**Table of surface energy and mean nearest-neighbour distance for films with (010) faces**

We calculate the surface energy and mean nearest-neighbour distance of 11 films with (010) faces with SevenNet-0, using SevenNet 0.13.0, and collect the results below.

```
crystal          crystal structure    film  surface energy (J/m²)  mean nearest-neighbour distance (Å)
TiGe2(010)                    Fddd   6.4 Å                  0.822                                 2.63
NbWSi4(010)                   Cmmm  12.1 Å                  1.234                                 2.60
Al2InBi2As(010)                 Cm   8.9 Å                  0.342                                 2.59
Na3Ag2F5(010)                 Immm   7.3 Å                  0.249                                 2.37
Co2Pd4Si3(010)                Amm2  10.3 Å                  1.656                                 2.35
AlGa2AsP2(010)                  Cm   3.9 Å                  0.566                                 2.34
Hf3C2N(010)                   Immm   6.8 Å                  1.593                                 2.26
VFeB2(010)                    Amm2   9.0 Å                  2.849                                 1.95
NbAlO4(010)                   Pbcn  11.3 Å                  0.959                                 1.85
PbSO3(010)                  P2_1/m   8.1 Å                  0.334                                 1.75
Mg3NiC4(010)                  Immm   8.6 Å                  0.903                                 1.73
```

In this set the mean nearest-neighbour distance does not follow the surface energy in any clear way. At 2.849 J/m², the surface energy of VFeB2(010) is the highest in the set. Na3Ag2F5(010) has the lowest, 0.249 J/m².